# Calculated density of states near the Fermi level, volume per atom and formation energy for crystals that contain nickel

We calculated the density of states near the Fermi level, volume per atom and formation energy of 9 crystals that contain nickel with PBE, using SIESTA, and list them in the table.

<table>
<tr><th>crystal</th><th>DOS within 0.2 eV of the Fermi level (states/eV per atom)</th><th>volume per atom (Å³)</th><th>formation energy (eV/atom)</th></tr>
<tr><td>NbAl2Ni (I4/mmm)</td><td>0.858</td><td>14.62</td><td>-0.1669</td></tr>
<tr><td>NiRh5 (P-6m2)</td><td>1.908</td><td>13.71</td><td>0.0614</td></tr>
<tr><td>In3Ni3Sb2 (Pmm2)</td><td>0.661</td><td>21.18</td><td>0.1863</td></tr>
<tr><td>TaNi2 (I4/mmm)</td><td>0.454</td><td>13.13</td><td>-0.3425</td></tr>
<tr><td>Ni2RuGe (Heusler)</td><td>1.315</td><td>12.60</td><td>0.1127</td></tr>
<tr><td>Ni3Pt3Si2Ge (P-6)</td><td>0.263</td><td>13.34</td><td>-0.5473</td></tr>
<tr><td>Ni2Ir2SiGe3 (Pm)</td><td>0.365</td><td>14.62</td><td>-0.3483</td></tr>
<tr><td>Ni3Au3Sn2 (P-6m2)</td><td>0.691</td><td>16.76</td><td>0.0664</td></tr>
<tr><td>Ni2CuIr3 (P3m1)</td><td>1.343</td><td>13.19</td><td>0.1021</td></tr>
</table>

The largest volume per atom belongs to In3Ni3Sb2 (21.18 Å³) and the smallest to Ni2RuGe (12.60 Å³). The density of states near the Fermi level does not follow the volume per atom in any clear way here.